Point defects in crystals that contain molybdenum, distance to the site's neighbours and change in volume per atom

Here are distance to the site's neighbours and change in volume per atom for 8 point defects in crystals that contain molybdenum. All values come from CHGNet 0.3.0 calculations run in the chgnet package.

| crystal | crystal structure | defect | mean distance to neighbours (Å) | change in volume (%) |
|---|---|---|---|---|
| TaNbMo2C2 | P3m1 | 25% N | 2.1399 | -0.3 |
| MoN | P6_3/mmc | 6.25% W | 2.1896 | 0.2 |
| WMo3N4 | P-3m1 | Ta-doped, cell of 32 atoms | 2.2051 | 0.3 |
| TiMoN2 | P3m1 | 6.25% P | 2.3641 | 3.0 |
| MoP | WC type | 12.5% S | 2.4755 | -0.7 |
| Mo2As3P | Cm | 16.7% Si | 2.7154 | -1.4 |
| TaMo | Cmmm | 6.25% Nb | 2.8271 | 0.4 |
| MoGe2 | Pnma | 6.25% Sb | 2.9675 | 2.1 |

Of all crystals in the table, MoGe2 with 6.25% Sb has the largest distance to the site's neighbours (2.9675 Å) and TaNbMo2C2 with 25% N the smallest distance to the site's neighbours (2.1399 Å). Distance to the site's neighbours and change in volume per atom look unrelated in this set, at least as far as we can tell from the table.